The work function, mean nearest-neighbour distance and surface energy in this table belong to 13 films with (010) faces that contain tantalum and result from calculations with PBEsol in VASP 6.6.1.

```
crystal         crystal structure    film  work function (eV)  mean nearest-neighbour distance (Å)  surface energy (J/m²)
Ta3B4(010)                   Immm   8.2 Å                 4.7                                 2.03                  4.059
Ta3CN2(010)                  Ama2   9.0 Å                 4.7                                 2.04                  3.800
Ta2MoCN2(010)                Amm2  18.2 Å                 4.4                                 2.04                  3.621
Ta2NbN3(010)                 Imm2   4.5 Å                 4.3                                 2.00                  3.496
TaW2Mo3(010)                 Cmm2   6.7 Å                 4.9                                 2.68                  3.260
TaNbP2(010)                  Imm2   8.3 Å                 4.8                                 2.46                  3.042
TaW(010)                     Cmmm  11.4 Å                 4.9                                 2.73                  3.001
Ta2WMo2(010)                 Fmmm   9.1 Å                 4.8                                 2.70                  2.938
TaWSi2Ge2(010)               Amm2   7.0 Å                 4.4                                 2.58                  2.195
TaNbP4(010)                    Cm   9.7 Å                 4.5                                 2.40                  2.124
TaNbSb2(010)                 Imm2   9.3 Å                 4.6                                 2.75                  1.966
ZrTa(010)                    Cmmm   7.2 Å                 4.3                                 2.84                  1.821
TaNbW2O8(010)                Cmm2   3.5 Å                 5.2                                 1.95                  1.283
```

Split the table into the 5 crystals that contain tungsten and the rest. The mean work function is 4.8 eV in the first group and 4.5 eV in the second. In this table the work function does not follow the mean nearest-neighbour distance in any clear way.